## The minimum direct gap, ionisation energy and surface energy of films that contain tellurium compared

In the table that follows, each of 13 films that contain tellurium is listed with its minimum direct gap, ionisation energy and surface energy, as calculated in VASP with PBE.

| crystal | crystal structure | film | minimum direct gap (eV) | ionisation energy (eV) | surface energy (J/m²) |
|---|---|---|---|---|---|
| CsLiTeO4(100) | I-4 | 15.1 Å | 2.582 | 6.7 | 0.23 |
| MgHg2Te2Se(100) | I-4m2 | 4.6 Å | 1.221 | 5.4 | 0.14 |
| Zn2Hg3Te3Se2(11-20) | R3m | 4.5 Å | 1.528 | 5.4 | 0.08 |
| Zn2Cd2Te3Se(11-20) | R3m | 6.7 Å | 1.500 | 5.4 | 0.24 |
| ZnCd2Te3(11-20) | P3m1 | 6.8 Å | 1.523 | 5.3 | 0.21 |
| Zn2BeHg2Te5(11-20) | R3m | 8.8 Å | 1.136 | 5.2 | 0.11 |
| AgSbTeSe(11-20) | P3m1 | 8.5 Å | 0.922 | 5.1 | 0.20 |
| BiSbTe2Se(010) | Cm | 4.2 Å | 1.527 | 5.0 | 0.16 |
| GeSnTeSe(11-20) | R3m | 4.2 Å | 1.081 | 4.9 | 0.16 |
| As2Te3(100) | C2/m | 20.9 Å | 0.656 | 4.8 | 0.05 |
| InTe(101) | I4/mcm | 11.0 Å | 0.818 | 4.6 | 0.29 |
| Pb3TeSe2(100) | Immm | 12.8 Å | 1.046 | 4.6 | 0.12 |
| MgPb2Te2Se(110) | I4mm | 9.4 Å | 0.984 | 4.5 | 0.19 |

Sorting the crystals by surface energy leaves the ionisation energy scattered, so within this table the two are not clearly related.